# Overview of the mean nearest-neighbour distance, minimum optical phonon frequency and formation energy of crystals of space group P4_2/mnm

The table below lists the mean nearest-neighbour distance, minimum optical phonon frequency and formation energy of 10 crystals of space group P4_2/mnm, which I calculated with PBEsol in VASP. Unlike the other columns, the mean atomic mass was not calculated but obtained from the formula.

| crystal | mean atomic mass (u) | mean nearest-neighbour distance (Å) | min. optical phonon at Γ (cm⁻¹) | formation energy (eV/atom) |
|---|---|---|---|---|
| BeO | 13 | 1.6180 | 181.27 | -2.83 |
| NiF2 | 32 | 1.9862 | 65.93 | -1.64 |
| GaP | 50 | 2.3365 | 18.47 | -0.32 |
| Li2PtF6 | 36 | 1.9620 | 47.71 | -2.15 |
| MoO2 | 43 | 1.9923 | 146.75 | -1.84 |
| PdF2 | 48 | 2.0824 | -26.48 | -1.04 |
| WS2 | 83 | 2.3558 | -59.63 | -0.47 |
| AlSb | 74 | 2.6589 | 12.04 | -0.04 |
| SiO2 | 20 | 1.7680 | 216.70 | -2.82 |
| Li2TiF6 | 20 | 1.9052 | 70.21 | -3.27 |

The lowest minimum optical phonon frequency in this set is that of WS2 (-59.63 cm⁻¹), and the highest is that of SiO2 (216.70 cm⁻¹). As a rule, though with some exceptions, I find a lower mean atomic mass for crystals whose minimum optical phonon frequency is higher. For MoO2 and NiF2, the trend is reversed: MoO2 has the higher minimum optical phonon frequency of the two (146.75 cm⁻¹ and 65.93 cm⁻¹), but the mean atomic mass of MoO2 (43 u) is higher than that of NiF2 (32 u).

Where the table shows a negative phonon frequency, the mode is imaginary. The structure in question is therefore not stable in the form I computed.